A table of work function and surface energy for films that contain tungsten

This table covers 11 films that contain tungsten. For each, it gives the work function and surface energy, calculated with r2SCAN in VASP 6.6.1.

```
crystal       crystal structure    film  work function (eV)  surface energy (J/m²)
Ta4WMo5(110)             P4/mmm   6.8 Å               4.694                    3.1
AgW3(010)                  Immm   4.4 Å               4.416                    2.3
Cs2WCl6(110)              Fm-3m  14.3 Å               4.242                    0.1
WB3(10-10)                 R-3m   7.5 Å               5.512                    3.7
TaW3Mo(010)                Fmm2   9.0 Å               4.772                    3.2
Nb4WMo5(110)             P4/mmm   9.0 Å               4.434                    2.8
TaWN2(100)                 Imm2   4.3 Å               4.053                    2.8
NbW2Mo3(100)               C2/m   4.7 Å               3.998                    4.1
WMo5(100)                  C2/m  11.5 Å               4.046                    3.2
WMo(100)                   C2/m  13.3 Å               4.678                    3.2
W5Mo(100)                  C2/m  18.9 Å               4.183                    4.3
```

W5Mo(100) has the highest surface energy, 4.3 J/m². Cs2WCl6(110) has the lowest surface energy, 0.1 J/m². Here, knowing the work function says little about the surface energy. Cs2WCl6(110) and W5Mo(100) have nearly the same work function, 4.242 eV and 4.183 eV. Their surface energies differ clearly: 0.1 J/m² and 4.3 J/m².